Table of calculated bulk modulus, Young's modulus and Poisson's ratio for crystals of space group P4/mmm

Calculations with SevenNet-0, carried out in SevenNet, provided the bulk modulus, Young's modulus and Poisson's ratio of the 12 crystals of space group P4/mmm given in the table.

| crystal | bulk modulus (GPa) | Young's modulus (GPa) | Poisson's ratio |
|---|---|---|---|
| ZrNbV2N4 | 335.4 | 154 | 0.4234 |
| LaGa2BiO6 | 174.1 | 210 | 0.2988 |
| MnNi | 154.1 | 85 | 0.4084 |
| Ba2SrHf3O9 | 163.9 | 243 | 0.2532 |
| KBaI2Br | 24.0 | 14 | 0.3999 |
| WSiGe | 174.4 | 135 | 0.3714 |
| Ti2CuRu | 175.7 | 85 | 0.4191 |
| Mn2FeCo | 93.9 | 144 | 0.2445 |
| Co6NiPt | 201.4 | 172 | 0.3579 |
| BaAl2SnO6 | 170.9 | 83 | 0.4192 |
| Ba3ZrSn2O9 | 142.3 | 210 | 0.2538 |
| BaNaTa2O6 | 178.3 | 225 | 0.2893 |

In general, a higher Young's modulus is accompanied by a lower Poisson's ratio. One deviation from the trend is found when ZrNbV2N4 is compared with KBaI2Br: with a higher Young's modulus (154 GPa against 14 GPa), ZrNbV2N4 nevertheless has a Poisson's ratio that is higher (0.4234 against 0.3999).

Of the crystals listed, ZrNbV2N4 has the highest Poisson's ratio (0.4234) and Mn2FeCo the lowest Poisson's ratio (0.2445). When the crystals are divided according to whether they contain oxygen, the mean Poisson's ratio is 0.3029 for the 5 that do and 0.3749 for those that do not.